## C-axis product of resistivity and mean free path and longitudinal speed of sound of crystals of three elements

Using VASP at the PBEsol level, we obtained the c-axis product of resistivity and mean free path and longitudinal speed of sound of 10 crystals of three elements, as listed below.

```
crystal           c-axis product of resistivity and mean free path (×10⁻¹⁶ Ω m²)  longitudinal speed of sound (km/s)
TiAl2Ag (I-4m2)                                                              7.4                               5.825
TaNb2C3 (P-3m1)                                                              7.9                               7.861
FeNiPt2 (P4/mmm)                                                             8.7                               4.937
YCo2Si2 (I4/mmm)                                                            10.8                               6.915
Au2SnBi (P-6m2)                                                             12.7                               3.068
TaSiGe (P4/nmm)                                                             17.0                               5.759
AuRhSn2 (P-3m1)                                                             18.4                               3.977
Al2PN (R-3m)                                                                19.4                               7.889
VWSi4 (P4/mmm)                                                              30.8                               7.727
HfNiGe (P6_3mc)                                                             44.8                               5.046
```

Within this set, the longitudinal speed of sound shows no evident dependence on the c-axis product of resistivity and mean free path. Of all entries, HfNiGe has the largest c-axis product of resistivity and mean free path (44.8 ×10⁻¹⁶ Ω m²) and TiAl2Ag the smallest (7.4 ×10⁻¹⁶ Ω m²).